## Calculated density of states near the Fermi level, maximum atomic spin moment, Fermi velocity and volume per atom for crystals of space group P4/mmm

The table lists density of states near the Fermi level, maximum atomic spin moment, Fermi velocity and volume per atom for 8 crystals of space group P4/mmm. All values were calculated at the PBEsol level with VASP 6.6.1.

```
crystal	DOS within 0.2 eV of the Fermi level (states/eV per atom)	max. spin moment of an atom (μB)	mean Fermi velocity (×10⁵ m/s)	volume per atom (Å³)
CoNi3	1.5	1.76	1.86	10.52
MnCo3	1.2	2.93	2.00	10.97
TiAgPt2	1.1	0.49	2.19	15.26
VCrCN	0.9	1.20	2.91	8.41
BaMnCu2	0.7	3.73	4.46	19.09
LiVO2	0.6	1.08	3.59	8.07
BaMnPd2	0.5	3.98	4.60	20.12
CrTlTe2	0.5	3.92	6.51	25.61
```

In this table, the density of states near the Fermi level tends to drop as the Fermi velocity rises. BaMnCu2 and LiVO2 go against this tendency. BaMnCu2 has the higher Fermi velocity (4.46 ×10⁵ m/s against 3.59 ×10⁵ m/s), but its density of states near the Fermi level is higher (0.7 states/eV per atom against 0.6 states/eV per atom).